# Calculated surface energy and mean nearest-neighbour distance of films that contain nitrogen

Here we list 13 films that contain nitrogen together with their surface energy and mean nearest-neighbour distance. The values are results of MACE-MPA-0 calculations that we run in MACE.

| crystal | crystal structure | film | surface energy (J/m²) | mean nearest-neighbour distance (Å) |
|---|---|---|---|---|
| AlGa2P2N(11-20) | P3m1 | 7.3 Å | 0.533 | 2.1241 |
| Cr2N(10-10) | P-31m | 4.1 Å | 2.298 | 1.8716 |
| TaN(10-10) | P-62m | 11.9 Å | 1.726 | 2.0603 |
| Sc2AlIn2N5(100) | C2/m | 9.1 Å | 1.861 | 2.1230 |
| Al2PN(11-20) | R3m | 5.2 Å | 0.832 | 1.9674 |
| Ga2PN(100) | Pmn2_1 | 5.2 Å | 0.584 | 2.0148 |
| CsCN(010) | Amm2 | 17.2 Å | 0.184 | 1.8796 |
| NbN(11-20) | WC type | 8.7 Å | 2.386 | 2.1538 |
| Ti2Mo2CN3(100) | Imm2 | 7.2 Å | 2.098 | 2.0590 |
| Hf2N2O(100) | C2/m | 4.4 Å | 1.821 | 2.0629 |
| Sr3MnN3(0001) | P6_3/m | 5.2 Å | 0.516 | 2.0917 |
| Al2GaP2N(100) | I-4m2 | 7.3 Å | 0.807 | 2.1043 |
| ZrHfNbN3(100) | P2_1/m | 11.2 Å | 2.223 | 2.1436 |

Of all crystals in the table, NbN(11-20) has the highest surface energy (2.386 J/m²) and CsCN(010) the lowest (0.184 J/m²). Across the table, mean nearest-neighbour distance and surface energy vary without a clear pattern between them. Cr2N(10-10) and CsCN(010) show that a similar mean nearest-neighbour distance (1.8716 Å and 1.8796 Å) can go with clearly different surface energies (2.298 J/m² and 0.184 J/m²). For the 4 crystals that contain phosphorus, the mean surface energy is 0.689 J/m². For all others it is 1.679 J/m².